# Surface energy and mean nearest-neighbour distance of films that contain magnesium

The table below lists surface energy and mean nearest-neighbour distance for 13 films that contain magnesium, all calculated with PET-OMAD-S in UPET 0.3.1.

```
crystal	crystal structure	film	surface energy (J/m²)	mean nearest-neighbour distance (Å)
MgPbS2(010)	Pmmn	14.2 Å	0.225	2.65
MgAgN(010)	Pnma	7.1 Å	1.169	2.16
MgZn2Te2Se(100)	Imm2	6.4 Å	0.342	2.53
Mg2AsI(11-20)	R3m	6.6 Å	0.343	2.58
MgCd2Te3(010)	Imm2	20.6 Å	0.257	2.78
MgO(001)	rock salt	12.7 Å	0.966	2.10
Mg5In(10-10)	P-62m	9.6 Å	0.730	3.10
MgSiN2(100)	Pna2_1	13.2 Å	1.968	1.79
Mg2Sn2As3(11-20)	R3m	8.1 Å	0.563	2.63
MgGeN2(010)	Pna2_1	13.2 Å	1.771	1.89
Mg3Cd(10-10)	P6_3/mmc	10.9 Å	0.642	3.04
MgCdTe2(11-20)	R3m	4.6 Å	0.269	2.73
Mg3PN(100)	Pnma	5.9 Å	1.047	2.12
```

Crystals with a larger mean nearest-neighbour distance tend to have a lower surface energy. Mg5In(10-10) runs against this tendency: its mean nearest-neighbour distance of 3.10 Å is larger than that of MgPbS2(010) (2.65 Å), yet its surface energy, 0.730 J/m², is higher than the 0.225 J/m² of MgPbS2(010). Of the crystals listed, Mg5In(10-10) has the largest mean nearest-neighbour distance, 3.10 Å, and MgSiN2(100) the smallest, 1.79 Å.